Here 9 crystals of space group R3m are listed with density, maximum zone-centre phonon frequency without LO shift and volume per atom. These values were calculated in UPET 0.3.1 with PET-OMAD-S.

\begin{tabular}{lrrr}
\hline
crystal & density (g/cm³) & max. phonon at Γ, no LO shift (cm⁻¹) & volume per atom (Å³) \\
\hline
ZrSiGe4N8 & 5.982 & 944.5 & 10.348 \\
Ta5Nb3C8 & 12.097 & 690.7 & 10.977 \\
ZrHf2Nb2N5 & 10.548 & 559.9 & 11.084 \\
ZnHgO2 & 8.759 & 544.3 & 14.122 \\
Si5Pb3 & 5.896 & 439.5 & 26.827 \\
ZnSnAsP & 5.098 & 315.8 & 23.613 \\
ZnHgAsBr & 6.514 & 250.9 & 26.817 \\
PdPtTe2 & 10.423 & 201.6 & 22.173 \\
HgPbTeSe & 6.909 & 147.7 & 36.917 \\
\hline
\end{tabular}

The volume per atom ranges from 10.348 Å³ for ZrSiGe4N8 to 36.917 Å³ for HgPbTeSe. The volume per atom and the maximum zone-centre phonon frequency without LO shift tend to move in opposite directions in this table. One exception is Si5Pb3. Its volume per atom of 26.827 Å³ exceeds the 22.173 Å³ of PdPtTe2. Its maximum zone-centre phonon frequency without LO shift, 439.5 cm⁻¹, is nevertheless higher than the 201.6 cm⁻¹ of PdPtTe2. The mean volume per atom is 25.952 Å³ for crystals that contain mercury. There are 3 of them. The remaining crystals average 17.504 Å³.